All entries are calculated values: the mean nearest-neighbour distance and surface energy of 12 films with (11-20) faces, computed with PET-OMAD-S using UPET 0.3.1.

```
crystal,crystal structure,film,mean nearest-neighbour distance (Å),surface energy (J/m²)
TaNbN2(11-20),P-6m2,7.3 Å,2.117,2.9
Cd2Pb3Te2S3(11-20),R3m,4.2 Å,2.661,0.2
Mg3HgSeS3(11-20),P3m1,6.2 Å,2.421,0.5
Al2PN(11-20),P3m1,5.2 Å,1.968,0.8
AlGaInP3(11-20),P3m1,8.0 Å,2.365,0.8
GeTe(11-20),R3m,10.4 Å,2.741,0.5
Hg5Te3Se2(11-20),R3m,6.8 Å,2.681,0.2
ZnSnAsP(11-20),R3m,8.3 Å,2.431,0.6
NbSiC2(11-20),R3m,8.0 Å,1.906,2.0
SiC(11-20),R-3m,9.2 Å,1.688,2.6
Ga3As2N(11-20),P3m1,7.4 Å,2.171,0.3
CdS(11-20),wurtzite,4.1 Å,2.448,0.3
```

With 2.741 Å, GeTe(11-20) has the largest mean nearest-neighbour distance of all entries, whereas the mean nearest-neighbour distance of SiC(11-20), 1.688 Å, is the smallest. Mean nearest-neighbour distance and surface energy are negatively correlated in this set: crystals whose mean nearest-neighbour distance is larger mostly have a lower surface energy. ZnSnAsP(11-20) and Ga3As2N(11-20) run counter to this tendency. With 2.431 Å, ZnSnAsP(11-20) has a larger mean nearest-neighbour distance than Ga3As2N(11-20) with 2.171 Å, but a higher surface energy: 0.6 J/m² compared with 0.3 J/m².